# Mean nearest-neighbour distance and density of crystals that contain zinc

The table holds 10 crystals that contain zinc. It lists their mean nearest-neighbour distance and density. VASP was used to compute these with rev-vdW-DF2. The column for mean atomic mass needs no calculation. It follows directly from the formula.

| crystal | structure | mean nearest-neighbour distance (Å) | density (g/cm³) | mean atomic mass (u) |
|---|---|---|---|---|
| HfZn2 | cubic Laves | 2.73 | 10.600 | 103.1 |
| MnZnBr4 | P2/m | 2.65 | 4.715 | 73.3 |
| ZnSn4S5 | I4/mmm | 2.55 | 4.870 | 70.1 |
| Zn2CrSe4 | P-42m | 2.38 | 4.612 | 71.2 |
| Zn2SeS | P3m1 | 2.34 | 4.217 | 60.4 |
| ZnSnO2 | Pmm2 | 2.07 | 5.298 | 54.0 |
| ZnGe2SnO5 | P3m1 | 2.03 | 5.053 | 45.5 |
| ZnO | P4/mmm | 2.01 | 4.682 | 40.7 |
| Zn7GeO8 | Cm | 2.01 | 6.338 | 41.1 |
| Zn3GeO4 | Cm | 1.94 | 5.274 | 41.6 |

The mean nearest-neighbour distance ranges from 1.94 Å to 2.73 Å. The low end is Zn3GeO4. The high end is HfZn2. Crystals with a larger mean nearest-neighbour distance mostly have a higher mean atomic mass as well. This is a tendency, not a strict rule. ZnO and Zn3GeO4 go against this tendency. ZnO has the larger mean nearest-neighbour distance, 2.01 Å against 1.94 Å. Yet its mean atomic mass is lower, 40.7 u against 41.6 u.